The table lists the distance to the site's neighbours and density of states near the Fermi level of 9 point defects in crystals that contain zinc, calculated with PBEsol in VASP 6.6.1.

| crystal | crystal structure | defect | mean distance to neighbours (Å) | DOS within 0.4 eV of the Fermi level (states/eV per atom) |
|---|---|---|---|---|
| ZnPd6Pb | P4/mmm | Cd-doped, cell of 32 atoms | 2.80 | 0.8 |
| ZrZnNi4 | F-43m | Ti-doped, cell of 24 atoms | 2.75 | 0.7 |
| Zn4Ni3Cu | I4/mmm | 8.33% Ag, +1.6% biaxial strain in the (001) plane | 2.64 | 0.4 |
| Zn2Al3 | Immm | In-doped, cell of 35 atoms | 2.91 | 0.4 |
| ZnAl6Pd | Pmmm | 16.7% Au | 2.77 | 0.4 |
| Zn3Pt3Sn2 | Pmm2 | 16.7% Al | 2.87 | 0.3 |
| ZnAuP3 | C2/m | 16.7% Al | 2.63 | 0.3 |
| MgZn2 | P6_3/mmc | In-doped, cell of 36 atoms | 3.07 | 0.3 |
| LiZn3 | P6_3/mmc | Ga-doped, cell of 24 atoms | 2.73 | 0.2 |

No clear relation between the distance to the site's neighbours and the density of states near the Fermi level is seen in this table. Of all entries, In-doped MgZn2 has the largest distance to the site's neighbours, at 3.07 Å, and ZnAuP3 with 16.7% Al the smallest, at 2.63 Å.